# Films that contain indium: electron affinity, ionisation energy and band gap

The table below lists the electron affinity, ionisation energy and band gap of 7 films that contain indium, calculated with PBEsol in PySCF. The calculations start from structures that had been relaxed beforehand with PBE.

```
crystal             crystal structure                    film  electron affinity (eV)  ionisation energy (eV)  band gap (eV)
In6BiSb2AsP2(100)                   –  9 Å, Bi at the surface                   4.064                   4.250           0.19
InSb(110)                 zinc blende                   9.4 Å                   3.862                   4.516           0.65
In3SbAsP(100)                       –  9 Å, As at the surface                   4.198                   4.722           0.52
InAlSb2(11-20)                    R3m                   9.1 Å                   3.956                   4.757           0.80
AlIn4Sb3As2(11-20)                R3m                   9.0 Å                   4.010                   4.763           0.75
In2AsP(100)                    Pmn2_1                   6.4 Å                   4.486                   5.041           0.55
In2CdSe4(101)                   I-42m                  10.6 Å                   4.845                   5.790           0.95
```

Crystals with a higher ionisation energy mostly also have a larger band gap. Not every pair follows the pattern. For In2AsP(100) and InAlSb2(11-20), the ionisation energies are 5.041 eV and 4.757 eV, so In2AsP(100) has the higher ionisation energy, yet the band gaps are 0.55 eV and 0.80 eV, and the band gap of In2AsP(100) is the smaller one.